The table lists the maximum gap near the Fermi level and maximum atomic spin moment of 9 point defects in crystals that contain zinc, calculated with LDA in SIESTA 5.4.2. Relaxation of the structures was done earlier with PBE, not with the method used here.

<table>
<tr><th>crystal</th><th>crystal structure</th><th>defect</th><th>max. gap near the Fermi level (eV)</th><th>max. spin moment of an atom (μB)</th></tr>
<tr><td>MgZnH4O4</td><td>–</td><td>H vacancy (site 1 of 2), sheet, cell of 19 atoms</td><td>2.97</td><td>0.58</td></tr>
<tr><td>ZnGa2O4</td><td>spinel</td><td>Ga vacancy, cell of 27 atoms</td><td>1.82</td><td>0.42</td></tr>
<tr><td>MgZn4O5</td><td>Cm</td><td>Zn vacancy (site 3 of 4), cell of 29 atoms</td><td>1.39</td><td>0.31</td></tr>
<tr><td>MgZnSn2O6</td><td>R3</td><td>Sn vacancy (site 2 of 2), cell of 39 atoms</td><td>1.38</td><td>0.56</td></tr>
<tr><td>MgZnO2</td><td>Cm</td><td>5.56% N</td><td>1.33</td><td>0.71</td></tr>
<tr><td>ZnS</td><td>P6_3mc</td><td>Sb-doped, cell of 32 atoms</td><td>1.15</td><td>0.47</td></tr>
<tr><td>ZnSiN2</td><td>P3m1</td><td>Sb-doped, +1.2% biaxial strain in the (0001) plane, cell of 36 atoms</td><td>0.83</td><td>0.19</td></tr>
<tr><td>ZnCdSn2O6</td><td>R3</td><td>Sn vacancy (site 2 of 2), cell of 39 atoms</td><td>0.70</td><td>0.55</td></tr>
<tr><td>MgZn5O6</td><td>P3m1</td><td>P-doped, cell of 36 atoms</td><td>0.35</td><td>0.47</td></tr>
</table>

Of all entries, MgZnO2 with 5.56% N has the largest maximum atomic spin moment (0.71 μB) and Sb-doped ZnSiN2 the smallest maximum atomic spin moment (0.19 μB). The maximum atomic spin moment says little about the maximum gap near the Fermi level in this set of crystals.